## Films that contain cadmium: minimum direct gap and electron affinity

6 films that contain cadmium. Columns: minimum direct gap and electron affinity. Values calculated with PW91, run in VASP 6.6.1. Before the runs, all structures had been relaxed with PBE.

| crystal | crystal structure | film | minimum direct gap (eV) | electron affinity (eV) |
|---|---|---|---|---|
| CdS(110) | zinc blende | 16.7 Å | 1.373 | 4.7 |
| CdSO4(100) | Pmn2_1 | 9.9 Å | 3.068 | 4.9 |
| CaCd2As2(11-20) | P-3m1 | 8.9 Å | 0.402 | 3.9 |
| ZnCdO2(11-20) | R3m | 6.9 Å | 0.918 | 4.9 |
| MgCdO2(110) | P4/mmm | 4.6 Å | 1.987 | 3.9 |
| ZnCdTe2(11-20) | R3m | 9.0 Å | 1.536 | 3.8 |

Electron affinity and minimum direct gap show no consistent trend here.